# Exercise: volume per atom, minimum optical phonon frequency and maximum zone-centre phonon frequency without LO shift across crystals of space group P-4m2 that contain nitrogen

Here 13 crystals of space group P-4m2 that contain nitrogen are compared by their volume per atom, minimum optical phonon frequency and maximum zone-centre phonon frequency without LO shift, each value calculated with PBEsol as implemented in the unnamed code.

| crystal | volume per atom (Å³) | min. optical phonon at Γ (cm⁻¹) | max. phonon at Γ, no LO shift (cm⁻¹) |
|---|---|---|---|
| GaIn3As2N2 | 19.87 | 27 | 450.3 |
| KMgScN2 | 18.85 | 52 | 505.4 |
| Ga2AsN | 16.38 | 103 | 459.5 |
| Ga2PN | 15.38 | 127 | 492.6 |
| GaInN2 | 13.31 | 146 | 612.3 |
| InAlN2 | 12.76 | 202 | 627.3 |
| AlGa2AsN4 | 12.08 | -188 | 674.2 |
| AlGa7N8 | 11.26 | 87 | 769.9 |
| TiAlN2 | 11.26 | 251 | 656.4 |
| GaAlN2 | 10.92 | 252 | 686.5 |
| VAlN2 | 10.81 | 237 | 614.8 |
| AlRuN2 | 10.79 | 186 | 752.9 |
| B2AsN | 9.41 | 308 | 837.0 |

The volume per atom ranges from 9.41 Å³ for B2AsN up to 19.87 Å³ for GaIn3As2N2. If the rows are compared pairwise, the one with the higher maximum zone-centre phonon frequency without LO shift usually has the smaller volume per atom.

Compare AlGa2AsN4 with VAlN2. With 674.2 cm⁻¹ against 614.8 cm⁻¹, AlGa2AsN4 has the higher maximum zone-centre phonon frequency without LO shift, and still its volume per atom is larger: 12.08 Å³ against 10.81 Å³. Among the crystals, 7 contain aluminium. Their mean volume per atom is 11.41 Å³, while that of the others is 15.53 Å³. Before reading the table further, recall the convention: a phonon frequency listed as negative is imaginary. Such a frequency tells us that this form of the structure is not stable. These calculations say nothing about whether each crystal can be made, and some are known only on paper.